For 8 crystals that contain germanium, the minimum direct gaps were calculated with revPBE using GPAW. The results are collected in the following table. Structural relaxation was carried out separately, with rev-vdW-DF2, before the present calculations. The column for mean atomic mass requires no calculation of the kind described above. It is determined by the formula.

| crystal | structure | minimum direct gap (eV) | mean atomic mass (u) |
|---|---|---|---|
| GeSnO2 | Cmc2_1 | 2.13 | 55.8 |
| GeSe | Pnma | 0.92 | 75.8 |
| Sc2Ge2Te5 | P-3m1 | 0.77 | 97.0 |
| Ge8Se7S | Pm | 0.74 | 72.9 |
| ScGe2SbSe5 | P3m1 | 0.67 | 78.5 |
| ScGe2SbTe5 | P3m1 | 0.41 | 105.6 |
| Ge2Sb2Te5 | P-3m1 | 0.27 | 114.1 |
| Ge2SbAsTe5 | P3m1 | 0.24 | 108.9 |

The largest minimum direct gap in the table belongs to GeSnO2, at 2.13 eV. The smallest belongs to Ge2SbAsTe5, at 0.24 eV. A higher mean atomic mass generally goes together with a smaller minimum direct gap in this table.

GeSe and Ge8Se7S run against this tendency. GeSe has the higher mean atomic mass of the two (75.8 u against 72.9 u), yet its minimum direct gap is larger (0.92 eV against 0.74 eV). Averaged over the 4 crystals that contain antimony, the minimum direct gap is 0.40 eV. For the others the average is 1.14 eV.